Refractive index, band gap and birefringence for a set of crystals of three elements

For each of 11 crystals of three elements, the table gives refractive index, band gap and birefringence. Values are results of r2SCAN calculations carried out with the unnamed code.

\begin{tabular}{lrrrr}
\hline
crystal & structure & long-wavelength refractive index & band gap (eV) & birefringence, extraordinary less ordinary index \\
\hline
NaYS2 & R-3m & 2.18 & 2.7 & -0.2558 \\
ZrHfO4 & P-4m2 & 2.21 & 4.9 & -0.1201 \\
LaAlO3 & R-3c & 2.10 & 4.4 & -0.0122 \\
Be4SO3 & P-43m & 1.91 & 3.3 & 0.0000 \\
Y2CdS4 & spinel & 2.35 & 1.6 & 0.0000 \\
Cs2ZrF6 & Fm-3m & 1.44 & 7.9 & 0.0000 \\
ZnAl2Se4 & I-4 & 2.37 & 2.9 & 0.0040 \\
BPO4 & I-4 & 1.59 & 8.3 & 0.0066 \\
InPS4 & I-4 & 2.26 & 2.9 & 0.0581 \\
HfGeO4 & I4\_1/amd & 2.00 & 5.1 & 0.1042 \\
AlAuS2 & P6\_3/mmc & 2.65 & 2.0 & 0.3635 \\
\hline
\end{tabular}

A larger band gap mostly goes with a lower refractive index in this set. The tendency does not hold for ZrHfO4 compared with Be4SO3. With a larger band gap (4.9 eV, against 3.3 eV for Be4SO3), ZrHfO4 has a higher refractive index, 2.21 against 1.91. The 3 crystals that contain aluminium have a mean refractive index of 2.37. For the others the mean is 1.99.